**Calculated values of layer spacing and mean nearest-neighbour distance for sheets that contain aluminium**

Listed below are 8 sheets that contain aluminium. For each, the layer spacing and mean nearest-neighbour distance were obtained by calculation with PET-OMAD-S+D3(BJ) in UPET.

```
crystal                           form  layer spacing (Å)  mean nearest-neighbour distance (Å)
AlB3P2N2                      2 layers             6.1149                                 1.61
AlClO                         3 layers             7.6062                                 2.00
NbAlBr2N2                     2 layers             5.4051                                 2.17
AlCl3                         3 layers             5.6914                                 2.31
Al2SeS      parallel, Se over a hollow             7.8060                                 2.37
Al2GaInSe6                    2 layers             8.4402                                 2.42
Mg2Al2Se5                     2 layers            15.6503                                 2.44
Al2TeSe                       3 layers             8.0631                                 2.53
```

With respect to the mean nearest-neighbour distance, the extremes are Al2TeSe at 2.53 Å and AlB3P2N2 at 1.61 Å. Crystals with a larger layer spacing tend to have a larger mean nearest-neighbour distance as well. A counterexample is provided by AlB3P2N2 and NbAlBr2N2. The layer spacing is 6.1149 Å for AlB3P2N2 and 5.4051 Å for NbAlBr2N2, so that of AlB3P2N2 is larger. The mean nearest-neighbour distance is 1.61 Å for AlB3P2N2 and 2.17 Å for NbAlBr2N2, so that of AlB3P2N2 is smaller.